### A table of mean nearest-neighbour distance and surface energy for films with (11-20) faces

For 12 films with (11-20) faces we list here the mean nearest-neighbour distance and surface energy, which were obtained from calculations with PET-MAD-S 1.6, carried out in UPET.

| crystal | crystal structure | film | mean nearest-neighbour distance (Å) | surface energy (J/m²) |
|---|---|---|---|---|
| AlGaPN(11-20) | R3m | 8.7 Å | 1.9325 | 0.5 |
| Al2CS(11-20) | R3m | 8.5 Å | 1.9705 | 1.1 |
| ScInN2(11-20) | R-3m | 8.2 Å | 2.1687 | 2.4 |
| Si9C(11-20) | R3m | 5.5 Å | 2.1977 | 1.3 |
| CaCdF4(11-20) | R-3m | 7.6 Å | 2.2664 | 0.7 |
| Zn2SeS(11-20) | P3m1 | 9.7 Å | 2.3337 | 0.4 |
| MgCdSe2(11-20) | R3m | 4.3 Å | 2.5217 | 0.4 |
| SrZrPI(11-20) | R3m | 4.0 Å | 2.7339 | 0.7 |
| Sb(11-20) | R-3m | 6.6 Å | 2.7973 | 0.6 |
| SnPbTeSe(11-20) | R3m | 6.6 Å | 2.8211 | 0.4 |
| La2Au2SnAs(11-20) | P-6m2 | 4.7 Å | 2.8257 | 0.9 |
| SrHfBiSb(11-20) | R3m | 6.4 Å | 2.9536 | 0.9 |

The largest mean nearest-neighbour distance in the table belongs to SrHfBiSb(11-20) and the smallest to AlGaPN(11-20), the two values being 2.9536 Å and 1.9325 Å. In this table the mean nearest-neighbour distance does not follow the surface energy in any evident manner.